Here we list 8 crystals of three elements together with their minimum direct gap and effective electron mass. The values are results of revTPSS calculations that we run in VASP. The crystal structures used here are relaxed beforehand with r2SCAN+D3(BJ).

| crystal | structure | minimum direct gap (eV) | electron mass (mₑ) |
|---|---|---|---|
| InB5N6 | P-62m | 3.3 | 1.00 |
| AuBiF4 | Cmmm | 0.5 | 0.66 |
| AuBiCl4 | Cmmm | 1.0 | 0.45 |
| MgSn3O4 | P4mm | 1.7 | 0.44 |
| CdSnS2 | R3m | 0.9 | 0.42 |
| W4Se5S3 | P3m1 | 1.0 | 0.42 |
| MgSn3O4 | Pmm2 | 1.9 | 0.40 |
| Ga2TeSe | P6_3mc | 0.7 | 0.13 |

Across the table, minimum direct gap and effective electron mass vary without a clear pattern between them. InB5N6 shows the largest minimum direct gap in the table, at 3.3 eV, while AuBiF4 has the smallest, at 0.5 eV.